**Calculated volume per atom and c-axis product of resistivity and mean free path for crystals that contain silicon**

This page collects the calculated volume per atom and c-axis product of resistivity and mean free path of 7 crystals that contain silicon, obtained with PBEsol in Quantum ESPRESSO 7.5.

\begin{tabular}{lrrr}
\hline
crystal & structure & volume per atom (Å³) & c-axis product of resistivity and mean free path (×10⁻¹⁶ Ω m²) \\
\hline
MoSi2 & I4/mmm & 13.248 & 42.0 \\
TiWSi & P3m1 & 15.594 & 35.6 \\
CoMoSi4 & P4/mmm & 12.437 & 31.4 \\
LaIrSi3 & I4mm & 17.771 & 19.0 \\
CaIrSi3 & I4mm & 17.083 & 12.9 \\
NbMoSiC & P3m1 & 12.928 & 11.1 \\
IrRuSiGe & P4mm & 13.371 & 10.0 \\
\hline
\end{tabular}

In this table, c-axis product of resistivity and mean free path and volume per atom show no clear relation.